Point defects in crystals that contain nitrogen: maximum gap near the Fermi level and substitution energy

The table lists maximum gap near the Fermi level and substitution energy for 15 point defects in crystals that contain nitrogen. I calculated all values with PBEsol in GPAW.

| crystal | crystal structure | defect | max. gap near the Fermi level (eV) | substitution energy (eV) |
|---|---|---|---|---|
| Ge3N4 | P31c | Si-doped, cell of 28 atoms | 2.4 | −2.3 |
| Y3InN4 | R-3m | Sn-doped, cell of 32 atoms | 0.4 | 4.5 |
| YSc2AlN4 | P2/m | Sr-doped, cell of 32 atoms | 0.3 | 4.7 |
| Si3N4 | P6_3/m | Al-doped, cell of 28 atoms | 4.1 | 1.5 |
| ScAl3In2N6 | P3m1 | Zn-doped, cell of 36 atoms | 0.8 | 0.7 |
| InAlN2 | P3m1 | Zn-doped, cell of 32 atoms | 0.8 | 3.6 |
| ScInN2 | R-3m | Ge-doped, −2% biaxial strain in the (0001) plane, cell of 28 atoms | 1.1 | 1.0 |
| ScIn3N4 | P-43m | As-doped, cell of 32 atoms | 0.5 | 1.2 |
| ZrNCl | – | I-doped, sheet, cell of 24 atoms | 1.8 | 1.0 |
| BN | Cmc2_1 | C-doped, +1% biaxial strain in the (11-20) plane, cell of 32 atoms | 4.4 | 4.5 |
| Si7Ge5N16 | P1 | Al-doped, cell of 28 atoms | 3.6 | −0.7 |
| MoN2 | P6_3/mmc | V-doped, cell of 24 atoms | 0.8 | −0.3 |
| Al3B5N8 | Cm | O-doped, cell of 32 atoms | 2.0 | −0.7 |
| Al3InN4 | P3m1 | Zn-doped, cell of 32 atoms | 1.4 | 4.1 |
| CaMgC2N4 | C2/m | Na-doped, cell of 32 atoms | 3.7 | 3.8 |

The substitution energy is highest for Sr-doped YSc2AlN4, with 4.7 eV, and lowest for Si-doped Ge3N4, with −2.3 eV. Sorting by maximum gap near the Fermi level gives no clear order in the substitution energy. I treat the defects as neutral and take the pure elements as the source and sink of atoms.